**Distance to the site's neighbours, substitution energy and change in volume per atom, selenium-doped crystals that contain sulfur**

Distance to the site's neighbours, substitution energy and change in volume per atom were calculated for 7 selenium-doped crystals that contain sulfur with PBE in GPAW and are collected below.

```
crystal    crystal structure                                                                defect  mean distance to neighbours (Å)  substitution energy (eV)  change in volume (%)
Pb2TeS                  R-3m  Se-doped, −1.5% biaxial strain in the (0001) plane, cell of 28 atoms                           3.0892                     -0.02                   0.5
TeS3                   Im-3m                                            Se-doped, cell of 32 atoms                           2.6422                     -0.02                  -1.1
Zn2TeS                   R3m                                            Se-doped, cell of 28 atoms                           2.5357                      0.02                   1.0
S                     P3_221                                            Se-doped, cell of 27 atoms                           2.2342                      0.08                   0.0
Li2CdSnS4             Pmn2_1                                            Se-doped, cell of 32 atoms                           2.5776                      0.19                   0.9
MnS                rock salt                                            Se-doped, cell of 32 atoms                           2.6295                      0.40                   1.0
ZrSO                  P4/nmm                                            Se-doped, cell of 24 atoms                           2.9494                      0.56                   1.2
```

The 3 crystals that contain tellurium average -0.01 eV in substitution energy. The others average 0.31 eV. Where the substitution energy is higher, the change in volume per atom is mostly larger too. Exception: Se-doped Li2CdSnS4 has the higher substitution energy (0.19 eV vs 0.02 eV for Se-doped Zn2TeS), but its change in volume per atom is smaller (0.9 % vs 1.0 %).

Defect energies: neutral defects, atoms exchanged with the pure elements.